### Table of density, effective electron mass and formation energy for crystals of four elements

For 10 crystals of four elements, the density, effective electron mass and formation energy were calculated with LDA in GPAW 26.7.0 and collected in the table below.

| crystal | density (g/cm³) | electron mass (mₑ) | formation energy (eV/atom) |
|---|---|---|---|
| Mg2SiGeO6 (R3) | 4.5 | 0.425 | -2.796 |
| LaLuV2O8 (I-4m2) | 5.7 | 1.074 | -3.294 |
| NaAg2SbS4 (I-42m) | 4.3 | 0.123 | -0.387 |
| CdSnPbCl6 (P312) | 4.5 | 0.362 | -1.187 |
| CsNaMgSe2 (P-4m2) | 3.7 | 0.224 | -0.827 |
| BaCaSn2O6 (P4/mmm) | 6.5 | 0.220 | -2.516 |
| K4I2BrCl (P2_1/m) | 3.2 | 0.340 | -1.907 |
| ScAlBi2O6 (R3) | 8.2 | 0.556 | -2.560 |
| ZnBeCdTe3 (P3m1) | 5.9 | 0.111 | -0.321 |
| Ge2PbTe2Se (P3m1) | 7.3 | 0.203 | -0.220 |

At the two ends of the range of formation energy stood Ge2PbTe2Se with -0.220 eV/atom and LaLuV2O8 with -3.294 eV/atom. Where the formation energy was higher, the effective electron mass was mostly smaller. CdSnPbCl6 and BaCaSn2O6 did not fit this. The formation energy of CdSnPbCl6 was higher (-1.187 eV/atom against -2.516 eV/atom), but its effective electron mass, 0.362 mₑ, was larger than the 0.220 mₑ of BaCaSn2O6. Of the crystals in the table, 4 contain oxygen. Their mean formation energy was -2.792 eV/atom, against -0.808 eV/atom for the others. LDA usually gives volumes slightly smaller than measured, and so densities slightly too high.